# Calculated shear modulus and elastic constant C12 of crystals of space group R3m

Calculations with MACE-MPA-0 in MACE provided the shear modulus and elastic constant C12 of the 11 crystals of space group R3m listed here.

```
crystal      shear modulus (GPa)  C12 (GPa)
ZrVC2                       51.7        153
Si7GeC8                    152.5        134
Al7GaCu4                    47.7         64
Si9Ge5                      45.8         50
Al2In3As3P2                 26.7         48
AlIn3SbP3                   27.2         45
Ge2PbC                      23.4         44
Ga4InAs5                    26.9         38
Al2Ga2Sb3P                  26.6         37
ZnAlSbSe                    22.2         34
Ga2In3Sb5                   20.0         30
```

- As a tendency, the elastic constant C12 is higher for the crystals with a higher shear modulus.
- Si7GeC8 and ZrVC2 run against this tendency. The shear modulus is 152.5 GPa for Si7GeC8 and 51.7 GPa for ZrVC2, but the elastic constant C12 of Si7GeC8, 134 GPa, is lower than that of ZrVC2, 153 GPa.
- Among these crystals, the shear modulus is highest for Si7GeC8, at 152.5 GPa, and lowest for Ga2In3Sb5, at 20.0 GPa.
- The 3 crystals that contain carbon have a mean shear modulus of 75.9 GPa. For the others, the mean is 30.4 GPa.